Crystals that contain arsenic and their formation energy, density and mean nearest-neighbour distance

Listed here are 7 crystals that contain arsenic together with their formation energy, density and mean nearest-neighbour distance, each value having been calculated at the PET-MAD-S 1.6+D3(BJ) level in UPET 0.3.1.

```
crystal	formation energy (eV/atom)	density (g/cm³)	mean nearest-neighbour distance (Å)
Al8As5P3 (R3m)	-0.6351	3.27	2.3999
In6SbAsP4 (Pm)	-0.3102	5.15	2.5689
Al4AsP3 (Pm)	-0.6766	2.75	2.3715
Al2In4AsPN4 (Cm)	-0.3769	5.50	2.0820
Ga3InAs4 (P3m1)	-0.3907	5.43	2.4649
Al4GaAsP4 (R3m)	-0.6481	3.03	2.3643
Al5As3P2 (I-4m2)	-0.6397	3.24	2.4071
```

At the upper end of the range of densities stands Al2In4AsPN4 with 5.50 g/cm³, and at the lower end Al4AsP3 with 2.75 g/cm³. As a rule, those crystals whose density is higher also have a formation energy that is higher. Not every pair follows the trend. Al2In4AsPN4, whose density is higher than that of In6SbAsP4 (5.50 g/cm³ versus 5.15 g/cm³), has a formation energy of −0.3769 eV/atom, which is lower than the −0.3102 eV/atom found for In6SbAsP4. The 3 crystals that contain indium have a mean density of 5.36 g/cm³, compared with 3.07 g/cm³ for the others.